Table of minimum direct gap and effective hole mass: crystals of space group P2

This memo covers 7 crystals of space group P2. Their minimum direct gap and effective hole mass were calculated with VASP using PBE, and the results are tabulated below. The crystal structures were relaxed beforehand with PBEsol.

```json
[
  {"crystal": "MgHfTa2O8", "minimum direct gap (eV)": 4.01, "hole mass (mₑ)": 2.23},
  {"crystal": "MgTa2SiO8", "minimum direct gap (eV)": 3.69, "hole mass (mₑ)": 1.87},
  {"crystal": "SiCO4", "minimum direct gap (eV)": 6.60, "hole mass (mₑ)": 3.94},
  {"crystal": "MgZrTa2O8", "minimum direct gap (eV)": 3.91, "hole mass (mₑ)": 2.20},
  {"crystal": "CdHgW2O8", "minimum direct gap (eV)": 2.54, "hole mass (mₑ)": 1.11},
  {"crystal": "HfSiO4", "minimum direct gap (eV)": 4.74, "hole mass (mₑ)": 2.34},
  {"crystal": "MgTiTa2O8", "minimum direct gap (eV)": 2.85, "hole mass (mₑ)": 2.03}
]
```

There is a general tendency for the effective hole mass to be larger where the minimum direct gap is larger. Compare MgTa2SiO8 with MgTiTa2O8: minimum direct gap 3.69 eV against 2.85 eV, effective hole mass 1.87 mₑ against 2.03 mₑ. Here the larger minimum direct gap comes with a smaller effective hole mass, contrary to the tendency. Down one group of the periodic table, the effective hole mass climbs step by step: MgTiTa2O8 2.03 mₑ, MgZrTa2O8 2.20 mₑ, MgHfTa2O8 2.23 mₑ. The effective hole mass ranges from 1.11 mₑ for CdHgW2O8 to 3.94 mₑ for SiCO4. Averaged over the 3 crystals that contain silicon, the effective hole mass is 2.72 mₑ. For the others the mean is 1.89 mₑ. Whether each of these crystals can actually be prepared is not shown by such calculations, and some of them are purely hypothetical.